The density and band gap of 8 crystals of space group P-6m2 that contain oxygen appear in the table that follows. They come from calculations with PBE, carried out in Quantum ESPRESSO. Unlike the other columns, the mean atomic mass needs no calculation beyond the formula itself.

| crystal | density (g/cm³) | band gap (eV) | mean atomic mass (u) |
|---|---|---|---|
| LaAgO2 | 6.3 | 0.000 | 70 |
| Al2GaInO6 | 5.0 | 1.935 | 33 |
| BaSrMn2O6 | 5.3 | 0.281 | 43 |
| ScAlAg2O4 | 5.7 | 1.547 | 44 |
| LaAuO2 | 8.1 | 0.000 | 92 |
| CuScO2 | 4.7 | 0.000 | 35 |
| MgVCu2O4 | 4.7 | 0.000 | 33 |
| AlGaIn2O4 | 6.4 | 0.000 | 49 |

The density and the mean atomic mass broadly rise together: the crystals with a higher density are, for the most part, those with a higher mean atomic mass. This does not hold for every pair. Although the density of Al2GaInO6 (5.0 g/cm³) is higher than that of CuScO2 (4.7 g/cm³), the mean atomic mass of Al2GaInO6 is lower: 33 u against 35 u. Even with its heavier atoms, CuScO2 is less dense than Al2GaInO6. This is explained entirely by the volume per atom, 12.46 Å³ for CuScO2 compared with 11.19 Å³ for Al2GaInO6, because density equals mean atomic mass over volume per atom.